### Computed change in volume per atom and distance to the site's neighbours of point defects in crystals that contain selenium

The following 11 point defects in crystals that contain selenium were calculated with rVV10 in VASP. The table gives their change in volume per atom and distance to the site's neighbours.

| crystal | crystal structure | defect | change in volume (%) | mean distance to neighbours (Å) |
|---|---|---|---|---|
| W4Te3Se5 | Cm | Ta-doped, cell of 24 atoms | 0.6 | 2.6264 |
| TaWSe3S | P3m1 | Fe-doped, cell of 24 atoms | −0.7 | 2.4772 |
| Sn4Se3S5 | R3m | 25% Sb | 0.1 | 2.7481 |
| Pt3SnSe4S4 | P2/m | 25% Cl | 3.3 | 2.7237 |
| HfIn2Se3 | P2_1/m | Pb-doped, cell of 24 atoms | 0.0 | 3.2646 |
| TeSe | P2 | 8.33% Sb | −0.7 | 2.7540 |
| TiMoSe2S2 | P3m1 | As-doped, cell of 24 atoms | 0.3 | 2.5840 |
| PbSe | rock salt | 6.25% Bi | −0.1 | 3.0644 |
| GaTlSeS | P-6m2 | 25% Pb | 5.5 | 2.8135 |
| NbWSe4 | P-6m2 | Ta-doped, cell of 24 atoms | 0.1 | 2.6180 |
| GeSb2Se4 | R3m | 25% In | 0.5 | 2.7832 |

In this set, the change in volume per atom does not follow the distance to the site's neighbours in any clear way.